Calculations with PBE in VASP gave the density of states near the Fermi level, surface energy and work function of 13 films with (110) faces that contain molybdenum. These values are collected in the table.

| crystal | crystal structure | film | DOS within 0.2 eV of the Fermi level (states/eV per atom) | surface energy (J/m²) | work function (eV) |
|---|---|---|---|---|---|
| TaW2Mo2(110) | I4/mmm | 4.5 Å | 1.2 | 2.909 | 4.485 |
| W2Mo5(110) | C2/m | 4.3 Å | 1.2 | 2.999 | 4.322 |
| CoMoSi(110) | half-Heusler | 3.9 Å | 1.1 | 2.077 | 4.575 |
| TiMo4(110) | I4/m | 10.0 Å | 1.0 | 3.097 | 3.858 |
| Mo5As4(110) | I4/m | 6.8 Å | 0.9 | 1.054 | 4.185 |
| Mo(110) | bcc | 15.6 Å | 0.8 | 2.859 | 4.526 |
| WMo6(110) | C2/m | 13.0 Å | 0.8 | 2.993 | 4.302 |
| Ta2W2Mo(110) | I4mm | 9.1 Å | 0.8 | 2.887 | 4.654 |
| WMoSi2Ge2(110) | P4mm | 7.0 Å | 0.7 | 1.895 | 4.312 |
| MoGe2(110) | I4/mmm | 9.4 Å | 0.7 | 1.630 | 4.263 |
| MoN(110) | I4/mmm | 8.0 Å | 0.5 | 1.608 | 3.807 |
| WMoSi4(110) | C2/m | 8.9 Å | 0.5 | 2.162 | 4.962 |
| ReMoTe2S2(110) | Imm2 | 15.3 Å | 0.3 | 0.410 | 4.631 |

The work function ranges from 3.807 eV for MoN(110) to 4.962 eV for WMoSi4(110). No clear trend links the density of states near the Fermi level to the work function in these crystals. Split the table in two. The 3 crystals that contain silicon average 4.616 eV in work function. The others average 4.303 eV.